This table contains distance to the site's neighbours and substitution energy of 9 silver-doped crystals. The values come from PBE calculations run in Quantum ESPRESSO.

| crystal | crystal structure | defect | mean distance to neighbours (Å) | substitution energy (eV) |
|---|---|---|---|---|
| ZnBeO2 | I-42d | Ag-doped, cell of 40 atoms | 2.175 | 3.8 |
| ScNi2 | cubic Laves | Ag-doped, cell of 24 atoms | 2.549 | 1.1 |
| Na2Pt | Cmcm | Ag-doped, +1.5% biaxial strain in the (10-10) plane, cell of 24 atoms | 3.246 | -0.2 |
| TiNbRu2 | Heusler | Ag-doped, cell of 32 atoms | 2.766 | 1.8 |
| MgTiB2O6 | R-3 | Ag-doped, cell of 40 atoms | 2.281 | 6.4 |
| Ni | fcc | Ag-doped, cell of 27 atoms | 2.561 | 1.2 |
| Na2CaOF2 | P4/mmm | Ag-doped, cell of 24 atoms | 2.385 | 2.1 |
| MnSe | NiAs type | Ag-doped, cell of 36 atoms | 2.779 | 1.0 |
| Zr2Au | I4/mmm | Ag-doped, cell of 27 atoms | 3.090 | 0.9 |

Crystals with a larger distance to the site's neighbours tend to have a lower substitution energy. The tendency does not hold for Ag-doped TiNbRu2 compared with Ag-doped ScNi2. With distance to the site's neighbours values of 2.766 Å and 2.549 Å, their substitution energies are 1.8 eV and 1.1 eV, so the substitution energy of Ag-doped TiNbRu2 is higher. Of all entries, Ag-doped MgTiB2O6 shows the highest substitution energy (6.4 eV) and Ag-doped Na2Pt the lowest (-0.2 eV). The 3 crystals that contain oxygen have a mean substitution energy of 4.1 eV. For the others the mean is 1.0 eV. Conditions: neutral defects, energies relative to the pure elements as the source and sink of atoms.